Below are 10 crystals that contain oxygen. For each one the table gives the volume per atom, Poisson's ratio and transverse speed of sound, as calculated with PBE+D3(BJ) in CP2K.

| crystal | volume per atom (Å³) | Poisson's ratio | transverse speed of sound (km/s) |
|---|---|---|---|
| Mg4ZnO5 (I4/m) | 9.70 | 0.2104 | 5.2 |
| BPO4 (I-4) | 10.49 | 0.1354 | 4.8 |
| MgGeO3 (R-3) | 10.09 | 0.2562 | 4.5 |
| Al2GaInO6 (R3) | 9.87 | 0.2672 | 4.4 |
| MgSnO3 (R-3) | 11.74 | 0.2672 | 3.8 |
| ZnSnO3 (R32) | 11.85 | 0.3424 | 2.9 |
| GaPO4 (I-4) | 14.62 | 0.2170 | 2.4 |
| Bi2TeO2 (I4/mmm) | 20.43 | 0.2814 | 2.1 |
| Bi2SeO2 (I4/mmm) | 18.91 | 0.3150 | 1.9 |
| BaHgO2 (R-3m) | 24.73 | 0.3904 | 1.3 |

The table spans Poisson's ratio values from 0.1354 for BPO4 up to 0.3904 for BaHgO2. In most cases, the crystals with a higher transverse speed of sound show a lower Poisson's ratio. Exceptions exist. For Al2GaInO6, the transverse speed of sound is 4.4 km/s and the Poisson's ratio 0.2672, for GaPO4 they are 2.4 km/s and 0.2170, so the transverse speed of sound of Al2GaInO6 is higher while its Poisson's ratio is higher.